16 crystals of space group P-4m2 listed. Their density and volume per atom were calculated with PBE, run in VASP 6.6.1. Mean atomic mass was taken from the chemical formula. No calculation involved.

| crystal | density (g/cm³) | mean atomic mass (u) | volume per atom (Å³) |
|---|---|---|---|
| Ga4SbP3 | 4.47 | 61.70 | 22.93 |
| ZnBe3Te4 | 5.13 | 75.35 | 24.38 |
| Zr2BN3 | 6.14 | 39.21 | 10.60 |
| Ti2CdSb3 | 7.23 | 95.57 | 21.96 |
| GaIn3As4 | 5.25 | 89.23 | 28.20 |
| MgGeSb2 | 4.35 | 85.11 | 32.51 |
| ScSi5 | 2.26 | 30.90 | 22.66 |
| Na16H | 1.01 | 21.70 | 35.62 |
| CaSi3N2 | 2.63 | 25.39 | 16.05 |
| Al3BAs2 | 2.81 | 40.27 | 23.83 |
| LiGe2P3 | 4.10 | 40.85 | 16.55 |
| Cd2SeS | 4.99 | 83.96 | 27.97 |
| YGa3As2 | 4.97 | 74.65 | 24.92 |
| B2BiP | 6.89 | 65.39 | 15.75 |
| In4SbAs3 | 5.35 | 100.73 | 31.27 |
| Zn3In4O | 6.24 | 83.93 | 22.34 |

Largest value of density is for Ti2CdSb3 (7.23 g/cm³). Smallest is for Na16H (1.01 g/cm³). Trend: higher density, higher mean atomic mass. It holds for most rows, not all. One case that does not fit: Zr2BN3 against MgGeSb2. The density of Zr2BN3 is higher (6.14 g/cm³ against 4.35 g/cm³). Its mean atomic mass is lower (39.21 u against 85.11 u). Why is MgGeSb2 less dense than Zr2BN3, with heavier atoms? The volume per atom is 32.51 Å³ for MgGeSb2 and 10.60 Å³ for Zr2BN3. Density is mean atomic mass divided by volume per atom. The extra volume outweighs the extra mass. Close in density, not in mean atomic mass. Zr2BN3: 6.14 g/cm³ and 39.21 u. Zn3In4O: 6.24 g/cm³ and 83.93 u.